This table gives density and volume per atom for 8 crystals that contain nitrogen. The values are not measured. They were calculated with PBE, using the unnamed plane-wave code. The column with the mean atomic mass was not calculated. It is obtained from the formula of each crystal.

| crystal | structure | density (g/cm³) | volume per atom (Å³) | mean atomic mass (u) |
|---|---|---|---|---|
| Mn3GeN | Pm-3m | 7.8 | 10.67 | 50 |
| Mg3ZrN3 | Immm | 3.9 | 12.68 | 29 |
| Si2N | Pn-3m | 3.1 | 12.37 | 23 |
| MgZr2N | P6/mmm | 5.2 | 17.66 | 55 |
| Zr2N | P4/mmm | 6.8 | 16.03 | 65 |
| B2N3O | P4/mmm | 2.6 | 8.46 | 13 |
| Al2InN3 | I-4m2 | 4.8 | 12.26 | 35 |
| Lu2AlN3 | P6/mmm | 8.1 | 14.24 | 70 |

Of all crystals in the table, Lu2AlN3 has the highest density and B2N3O the lowest. In general, the density is higher where the mean atomic mass is higher, although there are exceptions.

Compare MgZr2N and Mn3GeN. MgZr2N has the higher mean atomic mass, 55 u against 50 u. Its density, however, is lower: 5.2 g/cm³ against 7.8 g/cm³. A larger volume per atom accounts for the lower density of MgZr2N. Each atom of MgZr2N occupies 17.66 Å³, while each atom of Mn3GeN occupies 10.67 Å³. Density is mean atomic mass over volume per atom, so MgZr2N ends up less dense than Mn3GeN despite its heavier atoms.